Below are 17 crystals of space group P2/m that contain nitrogen. For each one the table gives the lattice parameter b and volume per atom, as calculated with PBEsol in Quantum ESPRESSO 7.5.

| crystal | b (Å) | volume per atom (Å³) |
|---|---|---|
| Ta2WMoCN | 3.0529 | 12.75 |
| YSc2GaN4 | 3.1957 | 11.65 |
| Sc5InN6 | 3.1853 | 11.37 |
| Sc2GaInN4 | 3.1869 | 11.10 |
| Hf3Nb3CN5 | 3.1479 | 11.07 |
| Sc5GaN6 | 3.1330 | 10.89 |
| Hf3Mo3CN5 | 3.1228 | 10.77 |
| Sc5AlN6 | 3.1161 | 10.71 |
| YScAl2N4 | 3.1176 | 10.54 |
| ZrHfTiRuN4 | 3.1892 | 10.51 |
| HfTiN2 | 3.0957 | 10.43 |
| ScAlGaInN4 | 3.0849 | 10.36 |
| ZrW2MoN4 | 2.8802 | 10.33 |
| ZrTi2NbN4 | 3.0589 | 10.21 |
| TiWCN | 2.9171 | 9.76 |
| ZrTi7N8 | 3.0055 | 9.62 |
| V6CN5 | 2.8862 | 8.50 |

For volume per atom, the extremes are Ta2WMoCN (12.75 Å³), with the largest value, and V6CN5 (8.50 Å³), with the smallest value. A larger lattice parameter b mostly comes with a larger volume per atom in this table, though not in every case. Counterexample: ZrHfTiRuN4, lattice parameter b 3.1892 Å, volume per atom 10.51 Å³, against Ta2WMoCN, lattice parameter b 3.0529 Å, volume per atom 12.75 Å³. The lattice parameter b is larger for ZrHfTiRuN4, the volume per atom smaller. Consider the series Sc5AlN6 10.71 Å³, Sc5GaN6 10.89 Å³, Sc5InN6 11.37 Å³, where one element moves down its group. Each step raises the volume per atom.